Below are 14 point defects in crystals that contain antimony. The defect formation energy and maximum shift of a host atom shown for them are PBE+D3(BJ) results from VASP.

| crystal | crystal structure | defect | defect formation energy (eV) | max. shift of a host atom (Å) |
|---|---|---|---|---|
| Sb2TeSe2 | R3m | Sb interstitial, +2% biaxial strain in the (0001) plane, cell of 36 atoms | 2.0 | 1.199 |
| Bi2Sb2Te5Se | R3m | Sb vacancy (next to 3 Se and 3 Te), cell of 29 atoms | 1.9 | 0.188 |
| InSbTe3 | R3m | Sb interstitial, cell of 36 atoms | 1.7 | 0.451 |
| BiSb3Te6 | R3m | Te vacancy (site 4 of 6), cell of 29 atoms | 1.6 | 0.169 |
| AgSbBr4 | P2/m | Ag interstitial, cell of 25 atoms | 1.4 | 0.194 |
| Sb2Se3 | Pnma | Se vacancy (2-fold site), cell of 39 atoms | 1.2 | 0.224 |
| Sb4Te4SeS | Pm | Se interstitial, cell of 31 atoms | 1.2 | 1.359 |
| Bi5SbTe8Se | Cm | Te-on-Bi antisite (site 4 of 5), cell of 30 atoms | 1.0 | 0.123 |
| Sb2Te2S | P1 | Te-on-S antisite (site 1 of 3), cell of 30 atoms | 0.3 | 0.167 |
| InSbTe2Se | R3m | Te-on-Se antisite (3-fold site), cell of 30 atoms | 0.2 | 0.081 |
| SnBi2Sb2Te7 | P-3m1 | Sn-on-Bi antisite, cell of 36 atoms | 0.1 | 0.053 |
| BiSb3Te5Se | R3m | Bi-on-Sb antisite (site 3 of 3), cell of 30 atoms | -0.3 | 0.074 |
| TaSbSe2S2 | P-6m2 | S-on-Se antisite, cell of 24 atoms | -0.5 | 0.087 |
| SbI3 | P-31m | Li interstitial, cell of 25 atoms | -1.1 | 0.095 |

Put the defect formation energy next to the maximum shift of a host atom. Where the defect formation energy is higher, the maximum shift of a host atom is mostly larger as well. The Sb vacancy in Bi2Sb2Te5Se and the Se interstitial in Sb4Te4SeS break the pattern. The defect formation energy of the Sb vacancy in Bi2Sb2Te5Se is higher: 1.9 eV against 1.2 eV. But its maximum shift of a host atom is smaller: 0.188 Å against 1.359 Å. The Se interstitial in Sb4Te4SeS has the largest maximum shift of a host atom here, 1.359 Å. The Sn-on-Bi antisite in SnBi2Sb2Te7 has the smallest, 0.053 Å.

All defects are taken as neutral. The energies refer to atoms exchanged with the pure elements.